# Elastic constant C12, lattice parameter a, formation energy and elastic constant C44 of crystals of the Cu3Au type

The table below lists the elastic constant C12, lattice parameter a, formation energy and elastic constant C44 of 9 crystals of the Cu3Au type, all calculated with SevenNet-0 in SevenNet.

```
crystal  C12 (GPa)  a (Å)  formation energy (eV/atom)  C44 (GPa)
Zr3Ga        92.49  4.362                       −0.32      15.13
Ni3Sn       145.22  3.728                       −0.20      63.59
Al3Ni        89.05  3.841                       −0.21      19.28
Fe3Pt       152.97  3.740                       −0.15      73.38
GaFe3       161.88  3.658                       −0.20      91.54
CrAu3       109.94  4.117                        0.06       0.62
GaRu3       244.16  3.822                       −0.01      18.86
Fe3Sn       127.99  3.813                       −0.01      81.82
ScPt3       146.23  4.008                       −1.04      41.49
```

Of the crystals listed, GaFe3 has the highest elastic constant C44, at 91.54 GPa, whilst CrAu3 has the lowest, at 0.62 GPa. Where the lattice parameter a is larger, the elastic constant C44 is mostly lower, though not in every case. Fe3Sn goes against this: its lattice parameter a is larger than that of Ni3Sn (3.813 Å against 3.728 Å), yet its elastic constant C44 is higher (81.82 GPa against 63.59 GPa). Another pair that goes against the trend is ScPt3 and GaRu3. The lattice parameter a of ScPt3 is larger (4.008 Å vs 3.822 Å), but its elastic constant C44 of 41.49 GPa is higher than the 18.86 GPa of GaRu3. Al3Ni and Fe3Sn have almost the same lattice parameter a (3.841 Å and 3.813 Å), yet their values of elastic constant C44 differ clearly: 19.28 GPa against 81.82 GPa. Taking only the 3 crystals that contain iron gives a mean elastic constant C44 of 82.25 GPa. The rest of the table gives 26.50 GPa.